### Table of change in volume per atom and distance to the site's neighbours for beryllium-doped crystals

For 17 beryllium-doped crystals, the change in volume per atom and distance to the site's neighbours below were calculated with PBEsol in the unnamed plane-wave code.

| crystal | crystal structure | defect | change in volume (%) | mean distance to neighbours (Å) |
|---|---|---|---|---|
| GaBO3 | R-3c | Be-doped, cell of 40 atoms | 0.738 | 1.5227 |
| Bi2SeO2 | I4/mmm | Be-doped, cell of 25 atoms | -1.978 | 1.7464 |
| Ga3In2AsN4 | P1 | Be-doped, cell of 30 atoms | -2.176 | 1.7744 |
| GaN | wurtzite | Be-doped, cell of 36 atoms | -1.856 | 1.8122 |
| B | R-3m | Be-doped, cell of 48 atoms | 0.763 | 1.8402 |
| LiO | P6_3/mmc | Be-doped, cell of 32 atoms | 1.714 | 1.8979 |
| Cu2ZnSnS4 | I-4 | Be-doped, cell of 32 atoms | -3.661 | 2.1315 |
| ZnS | wurtzite | Be-doped, cell of 36 atoms | -1.620 | 2.1422 |
| CdS | zinc blende | Be-doped, cell of 32 atoms | -3.436 | 2.1515 |
| GaP | zinc blende | Be-doped, cell of 32 atoms | -1.939 | 2.1808 |
| BaSi2 | Pnma | Be-doped, cell of 24 atoms | -0.971 | 2.3058 |
| Al5Ga2Sb2As5 | R3m | Be-doped, cell of 42 atoms | -1.548 | 2.3504 |
| FeNi3 | Cu3Au type | Be-doped, cell of 32 atoms | -0.536 | 2.4418 |
| ZnTe | wurtzite | Be-doped, cell of 36 atoms | -1.278 | 2.4683 |
| Pt | fcc | Be-doped, cell of 36 atoms | -0.926 | 2.7068 |
| AuSn | NiAs type | Be-doped, cell of 32 atoms | -1.008 | 2.7253 |
| Al | I4/mmm | Be-doped, cell of 36 atoms | -1.254 | 2.7745 |

The change in volume per atom is largest for Be-doped LiO (1.714 %) and smallest for Be-doped Cu2ZnSnS4 (-3.661 %). The change in volume per atom does not follow the distance to the site's neighbours in any clear way here. Averaged over the 3 crystals that contain sulfur, the change in volume per atom is -2.906 %. The remaining crystals average -0.875 %. The change in volume per atom of Be-doped GaN is -1.856 %, that of Be-doped B 0.763 %, although their distance to the site's neighbours is nearly the same (1.8122 Å against 1.8402 Å).